Calculated values of ionisation energy, minimum direct gap, electron affinity and mean nearest-neighbour distance for films that contain nitrogen

For 18 films that contain nitrogen, the table gives the ionisation energy, minimum direct gap, electron affinity and mean nearest-neighbour distance. The values come from calculations with PBEsol, carried out in GPAW.

| crystal | crystal structure | film | ionisation energy (eV) | minimum direct gap (eV) | electron affinity (eV) | mean nearest-neighbour distance (Å) |
|---|---|---|---|---|---|---|
| ZnGeN2(11-20) | R3m | 9.6 Å | 5.39 | 0.3 | 5.1 | 1.8576 |
| ZnSnN2(11-20) | P3m1 | 5.1 Å | 5.42 | 0.3 | 5.1 | 1.9674 |
| InN(11-20) | wurtzite | 5.3 Å | 5.30 | 0.4 | 4.9 | 2.0891 |
| YN(001) | rock salt | 4.9 Å | 2.95 | 0.5 | 2.4 | 2.2422 |
| MgGeN2(11-20) | P3m1 | 11.2 Å | 4.78 | 0.7 | 4.1 | 1.8689 |
| TaNO(010) | P2_1/c | 7.5 Å | 3.22 | 0.7 | 2.5 | 1.9655 |
| Ca2BrN(11-20) | R-3m | 5.5 Å | 2.93 | 0.7 | 2.3 | 2.4567 |
| Ca3BN3(110) | P4/mmm | 10.0 Å | 2.80 | 0.8 | 2.1 | 1.8819 |
| ScAlN2(010) | C2/m | 7.6 Å | 3.86 | 0.8 | 3.2 | 2.0189 |
| Sc2AlN3(001) | Immm | 9.2 Å | 3.32 | 0.9 | 2.5 | 2.0511 |
| Sc3InN4(100) | I4/mmm | 4.5 Å | 3.98 | 1.4 | 2.6 | 2.1514 |
| Sc2Al3InN6(10-10) | P31m | 4.9 Å | 4.38 | 1.6 | 2.8 | 1.9023 |
| AlBSbN(11-20) | P3m1 | 3.4 Å | 4.90 | 1.7 | 3.2 | 1.7166 |
| AlBN2(11-20) | P3m1 | 4.3 Å | 4.99 | 2.0 | 3.1 | 1.5759 |
| ZrSiN2F2(010) | Fdd2 | 4.9 Å | 6.28 | 2.7 | 3.7 | 1.7451 |
| AlN(10-10) | wurtzite | 16.2 Å | 5.73 | 2.9 | 3.0 | 1.8625 |
| KCSN(010) | Pbcm | 6.6 Å | 6.17 | 4.3 | 1.9 | 1.6848 |
| BN(10-10) | wurtzite | 8.8 Å | 6.40 | 4.6 | 2.7 | 1.4962 |

Crystals with a higher ionisation energy tend to have a smaller mean nearest-neighbour distance. The tendency does not hold for InN(11-20) and Ca3BN3(110). Although the ionisation energy is higher for InN(11-20), at 5.30 eV compared with 2.80 eV, its mean nearest-neighbour distance of 2.0891 Å is larger than the 1.8819 Å of Ca3BN3(110).